Calculated band gaps for crystals that contain phosphorus

The values in the table were obtained from G0W0@r2SCAN calculations in VASP and cover the band gaps of 10 crystals that contain phosphorus. All structures used here had first been relaxed with r2SCAN. Unlike the other columns, the mean atomic mass did not come from the calculations. It followed directly from the formula. Whether all of these crystals can be made was not settled by these calculations. Some of them exist only on paper.

| crystal | structure | band gap (eV) | mean atomic mass (u) |
|---|---|---|---|
| Al3Ga2As4P | Imm2 | 2.09 | 55 |
| Al6SbAsP4 | C222 | 1.95 | 40 |
| In4AsP3 | R3m | 0.96 | 78 |
| B5As4P | R3m | 1.81 | 38 |
| Ag6AsPS8 | Pm | 1.81 | 63 |
| B7Sb2As2P3 | R3m | 0.76 | 40 |
| Al3In2As4P | Imm2 | 1.97 | 64 |
| Ga7As3P4 | R3m | 1.88 | 60 |
| Ga6SbAsP4 | C222 | 1.63 | 62 |
| Al5SbAsP3 | R3m | 1.04 | 42 |

Al3Ga2As4P gave the largest band gap of all the crystals listed (2.09 eV), and B7Sb2As2P3 gave the smallest band gap (0.76 eV). Within this set, knowing the band gap of a crystal said little about its mean atomic mass. Although their band gap was almost equal, at 1.95 eV for Al6SbAsP4 and 1.97 eV for Al3In2As4P, the mean atomic mass differed clearly, with 40 u for Al6SbAsP4 and 64 u for Al3In2As4P.